For 12 crystals that contain carbon, the table gives the density and volume per atom. These are calculated values, obtained with SevenNet-0 in SevenNet.

| crystal | structure | density (g/cm³) | volume per atom (Å³) |
|---|---|---|---|
| SiC2 | P-3m1 | 3.195 | 9.0 |
| WMoSiC | P31m | 10.310 | 12.9 |
| ZrHf2CN2 | P-3m1 | 11.068 | 12.2 |
| Hf2NbCN2 | P-3m1 | 11.511 | 11.8 |
| NbC | NiAs type | 7.640 | 11.4 |
| ZrAl4C4 | P-3m1 | 3.805 | 12.0 |
| HfWC2 | P-6m2 | 13.744 | 11.7 |
| TaNb3V2C6 | C2/m | 8.236 | 10.6 |
| Cs2CdFeC6N6 | Fm-3m | 3.122 | 19.6 |
| NbWCN | P3m1 | 11.436 | 11.0 |
| TiCrC2 | Fd-3m | 5.580 | 9.2 |
| ThNi2B2C | I4/mmm | 9.142 | 11.6 |

If you sort the entries by volume per atom, the density does not follow any clear pattern. The density follows directly from two numbers, the mean atomic mass and the volume per atom. Their ratio, in u per Å³, times 1.6605 is the density in g/cm³.

Not every crystal here has been made, and these calculations cannot tell which ones can be. Some exist only on paper.